### Computed density of states near the Fermi level, outward shift of the neighbours and defect formation energy for point defects in crystals that contain cadmium

The table below lists the density of states near the Fermi level, outward shift of the neighbours and defect formation energy of 10 point defects in crystals that contain cadmium, all calculated with PBEsol in the unnamed plane-wave code.

\begin{tabular}{lrrrrr}
\hline
crystal & crystal structure & defect & DOS within 0.4 eV of the Fermi level (states/eV per atom) & mean outward shift of neighbours (Å) & defect formation energy (eV) \\
\hline
Sr2Cd5Pt5 & Amm2 & Cd vacancy (next to 2 Cd and 6 Pt), cell of 35 atoms & 0.405 & -0.090 & 1.1 \\
RbCd4As3 & R-3m & Cd vacancy (3-fold site), cell of 31 atoms & 0.234 & -0.090 & 1.8 \\
Cd3Pd & Cu3Au type & Cd vacancy, cell of 31 atoms & 0.334 & -0.056 & 0.4 \\
TiCdNi & P-62m & Ti vacancy, cell of 26 atoms & 0.985 & -0.014 & 2.1 \\
CsCd4As3 & R-3m & Cd vacancy (4-fold site), cell of 31 atoms & 0.319 & 0.016 & 1.1 \\
La2CdPd2 & P4/mbm & Cd-on-Pd antisite, cell of 30 atoms & 0.677 & 0.082 & 1.3 \\
MnCdSeS & R3m & Cd-on-Mn antisite, cell of 32 atoms & 0.171 & 0.092 & -0.3 \\
MgCd3Se4 & R-3m & Se vacancy (next to 6 Cd), cell of 31 atoms & 0.120 & 0.096 & 2.0 \\
Mg4CdTe4Se & R-3m & Te vacancy (next to 3 Cd and 3 Mg), cell of 29 atoms & 0.141 & 0.110 & 2.1 \\
Cd3Te2Se & C2 & Te-on-Cd antisite (next to 2 Se and 2 Te), cell of 24 atoms & 0.074 & 0.252 & 1.7 \\
\hline
\end{tabular}

In general, a larger outward shift of the neighbours goes along with a lower density of states near the Fermi level in this set. The tendency does not hold for every pair. The Cd-on-Pd antisite in La2CdPd2 has the larger outward shift of the neighbours (0.082 Å against -0.090 Å for the Cd vacancy in RbCd4As3), yet its density of states near the Fermi level of 0.677 states/eV per atom is higher than that of the Cd vacancy in RbCd4As3, at 0.234 states/eV per atom. At one end of the range stands the Ti vacancy in TiCdNi, whose density of states near the Fermi level of 0.985 states/eV per atom is the highest in the table, and at the other end the Te-on-Cd antisite in Cd3Te2Se, with 0.074 states/eV per atom. For the 4 crystals that contain selenium, the mean density of states near the Fermi level comes to 0.127 states/eV per atom, and for the others to 0.492 states/eV per atom.

All defects considered here are neutral, with energies given for atoms exchanged with the pure elements.